### Calculated densities of states near the Fermi level for crystals that contain arsenic

These 8 crystals that contain arsenic are listed with their densities of states near the Fermi level, which we calculated with r2SCAN+D3(BJ) in VASP 6.6.1. We used structures already relaxed with r2SCAN and did not relax them again. No calculation is needed for the mean atomic mass, since the formula fixes it.

```
crystal              DOS within 0.2 eV of the Fermi level (states/eV per atom)  mean atomic mass (u)
Mg4PbAs2P2 (P4/mmm)                                                      0.628                 57.36
Al3InAs4 (P2/m)                                                          0.220                 61.93
InBAs2 (R3m)                                                             0.051                 68.87
Zn3As2 (Pn-3m)                                                           0.122                 69.20
In4AsN3 (Pmm2)                                                           0.083                 72.03
Ga5Sb3As2 (R3m)                                                          0.023                 86.37
In2SbAs (R3m)                                                            0.027                106.58
In5Sb3As2 (R3m)                                                          0.033                108.92
```

Crystals with a higher mean atomic mass tend to have a lower density of states near the Fermi level, though not in every case. Take In5Sb3As2 and Ga5Sb3As2: the mean atomic mass is higher for In5Sb3As2 (108.92 u against 86.37 u), but the density of states near the Fermi level is higher (0.033 states/eV per atom against 0.023 states/eV per atom). Mg4PbAs2P2 has the highest density of states near the Fermi level in the table, 0.628 states/eV per atom, while Ga5Sb3As2 has the lowest, 0.023 states/eV per atom. The mean density of states near the Fermi level is 0.028 states/eV per atom for the 3 crystals that contain antimony and 0.221 states/eV per atom for all the others.